### Worked example: volume per atom, shear modulus, bulk modulus and transverse speed of sound of crystals of space group Cm

Here the volume per atom, shear modulus, bulk modulus and transverse speed of sound of 8 crystals of space group Cm are shown. Each value was calculated in UPET, with PET-OMAD-S as the method.

```
crystal      volume per atom (Å³)  shear modulus (GPa)  bulk modulus (GPa)  transverse speed of sound (km/s)
Tl2Bi2Te3Se                 32.30                15.93                  32                              1.39
Zn3Cd5Te8                   31.78                16.89                  43                              1.71
Mg4TeSe3                    27.82                12.56                  43                              1.91
Al4GaSb4As                  27.73                29.66                  53                              2.59
YScIn4N6                    15.63                40.46                 128                              2.60
Zr2SiGe3N8                  10.98                85.30                 203                              3.82
Zr3HfSi8                    16.20                93.09                 128                              4.01
Si10GeC                     18.42                56.02                  95                              4.52
```

It can be seen that volume per atom and bulk modulus mostly run in opposite directions: the crystals with a larger volume per atom usually have a lower bulk modulus. When the mean bulk modulus is taken separately, 142 GPa is obtained for the 3 crystals that contain silicon and 60 GPa for the others. The lowest bulk modulus in this set, 32 GPa, belongs to Tl2Bi2Te3Se, and the highest bulk modulus, 203 GPa, belongs to Zr2SiGe3N8.